For 11 crystals of four elements, formation energy and mean nearest-neighbour distance were computed at the PBE level using the unnamed code and are summarized in the table.

| crystal | formation energy (eV/atom) | mean nearest-neighbour distance (Å) |
|---|---|---|
| Al2Ga3Sb2As3 (R3m) | -0.27 | 2.526 |
| Ba2ScNbO6 (P4/mmm) | -3.07 | 2.184 |
| Hf4Ta3VSi8 (Pmm2) | -0.34 | 2.623 |
| FeAuTeO (Cmme) | -0.30 | 2.429 |
| Ti4TaCN4 (Imm2) | -1.42 | 2.135 |
| TaMoSi2Ge2 (I4_1md) | -0.27 | 2.692 |
| Ba2Ti3PbO9 (P3m1) | -2.83 | 2.035 |
| Ba3LiRu2O9 (P6_3/mmc) | -1.92 | 2.135 |
| Y3Au3SeS5 (R3) | -1.09 | 2.599 |
| LaNi2SnPb (I4mm) | -0.35 | 2.713 |
| NbPtSe2S2 (Imm2) | -0.56 | 2.449 |

The formation energy averages -2.61 eV/atom over the 3 entries that contain barium and -0.57 eV/atom over all other entries. Crystals with a larger mean nearest-neighbour distance tend to have a higher formation energy. LaNi2SnPb deviates from this trend: its mean nearest-neighbour distance (2.713 Å) exceeds that of Al2Ga3Sb2As3 (2.526 Å), yet its formation energy (-0.35 eV/atom) is lower than that of Al2Ga3Sb2As3 (-0.27 eV/atom). A second exception is Y3Au3SeS5 against FeAuTeO: the mean nearest-neighbour distance of Y3Au3SeS5 is larger (2.599 Å against 2.429 Å), yet its formation energy is lower (-1.09 eV/atom against -0.30 eV/atom).